Mean nearest-neighbour distance and bulk modulus of crystals of three elements

For 6 crystals of three elements we calculated the mean nearest-neighbour distance and bulk modulus with rev-vdW-DF2, using CP2K 2026.2. The results are collected in the table below.

| crystal | structure | mean nearest-neighbour distance (Å) | bulk modulus (GPa) |
|---|---|---|---|
| LaSn2Pb | P4/mmm | 3.475 | 50.3 |
| BaAl2Te4 | I422 | 2.790 | 26.5 |
| ScNiSb | half-Heusler | 2.646 | 105.4 |
| SrZrN2 | R-3m | 2.377 | 153.6 |
| TiNbN2 | P4/mmm | 2.171 | 298.3 |
| HfSiC2 | P-6m2 | 2.009 | 155.0 |

Of the crystals considered, LaSn2Pb has the largest mean nearest-neighbour distance, at 3.475 Å, whereas HfSiC2, at 2.009 Å, has the smallest. The bulk modulus broadly decreases as the mean nearest-neighbour distance increases across the table. This tendency is not without exceptions. LaSn2Pb has a larger mean nearest-neighbour distance than BaAl2Te4 (3.475 Å against 2.790 Å), yet its bulk modulus is higher (50.3 GPa against 26.5 GPa).